For each of 9 crystals that contain nickel, Debye temperature and Poisson's ratio are given. These were obtained with r2SCAN, run in the unnamed plane-wave code.

```
crystal                elastic Debye temperature (K)  Poisson's ratio
Ni2BC (Amm2)                                  456.31           0.4026
NiCu2Pt (I4/mmm)                              307.32           0.3714
Ti2NiW (P4/mmm)                               338.71           0.3532
VNi4Mo (Pmmn)                                 490.80           0.3186
Al4NiPtIrRu (Pmmm)                            439.00           0.2977
Al2Ni5Pt (I4/mmm)                             478.27           0.2876
TiNiGe (half-Heusler)                         504.88           0.2536
V2NiS4 (C2/m)                                 494.80           0.2534
Al3NiCu (P3m1)                                600.42           0.2150
```

The highest Debye temperature is found for Al3NiCu (600.42 K), the lowest for NiCu2Pt (307.32 K). A tendency is seen: as the Poisson's ratio rises, the Debye temperature mostly falls. The trend is not followed by Ni2BC and Ti2NiW. The Poisson's ratio of Ni2BC is higher (0.4026, against 0.3532 for Ti2NiW), while the Debye temperature of Ni2BC, at 456.31 K, is higher than the 338.71 K of Ti2NiW.